Here we look at 9 crystals that contain tin. The table shows their band gaps. We calculated these values with PBE, using VASP. The structures used here were not relaxed with the same method. They were relaxed beforehand with PBEsol. The average atomic mass is given for reference. It follows from the formula of each crystal.

```
crystal             mean atomic mass (u)  band gap (eV)
CdSnF6 (R-3)                        43.1          4.056
Si5Sn (I-4m2)                       43.2          0.271
MgCd3SiSnO8 (R3m)                   45.5          1.007
SnF2 (P4_12_12)                     52.2          3.193
K2SnBr6 (Fm-3m)                     75.1          1.125
Rb2SnPbIBr5 (Pmmm)                 102.3          0.694
Ge4SnTe5 (Cm)                      104.7          0.294
AgAuPd2Sn2 (P-3m1)                 125.9          0.000
In2NiAu4Sn (Pmm2)                  149.4          0.000
```

There is a tendency in the table. Crystals with a larger band gap generally show a lower mean atomic mass. It holds for most crystals, but not necessarily for all. Not every crystal follows this trend. Compare K2SnBr6 with Si5Sn. K2SnBr6 has the larger band gap of the two, 1.125 eV against 0.271 eV. Yet its mean atomic mass is higher, 75.1 u against 43.2 u.